The table below gives the calculated maximum atomic spin moment and maximum gap near the Fermi level of 11 point defects in crystals that contain oxygen, obtained with vdW-DF-cx in SIESTA. The crystal structures had been relaxed beforehand with PBE.

```
crystal    crystal structure                                       defect  max. spin moment of an atom (μB)  max. gap near the Fermi level (eV)
Cs3ScV2O8              P-3m1  Cs vacancy (12-fold site), cell of 27 atoms                              0.10                               3.073
LaYO3                  P-3m1                   Ba-doped, cell of 30 atoms                              0.15                               3.618
Al3GaO6                   R3                   Pb-doped, cell of 40 atoms                              0.25                               1.938
Cd2SnO4                 Pbam                 Cd vacancy, cell of 27 atoms                              0.29                               0.399
La2SnPbO6                R-3                   In-doped, cell of 40 atoms                              0.36                               1.514
ZrCdB2O6                 R-3                   Ge-doped, cell of 40 atoms                              0.41                               1.946
MgZnO2                  P3m1   Zn vacancy (site 3 of 3), cell of 35 atoms                              0.44                               1.710
Mg4CdO5                 I4/m                   Cu-doped, cell of 40 atoms                              0.54                               1.444
KBrO3                    R3m            Br interstitial, cell of 46 atoms                              0.55                               2.794
Mg2GeSnO6                 R3                 Sn vacancy, cell of 39 atoms                              0.57                               2.191
Li4TiO4                 Cmcm                 Ti vacancy, cell of 35 atoms                              0.88                               3.643
```

The maximum atomic spin moment ranges from 0.10 μB for the Cs vacancy in Cs3ScV2O8 to 0.88 μB for the Ti vacancy in Li4TiO4. In this table there is no clear relation between maximum atomic spin moment and maximum gap near the Fermi level. The maximum atomic spin moment hardly separates Cu-doped Mg4CdO5 (0.54 μB) from the Br interstitial in KBrO3 (0.55 μB), yet their maximum gaps near the Fermi level are 1.444 eV and 2.794 eV.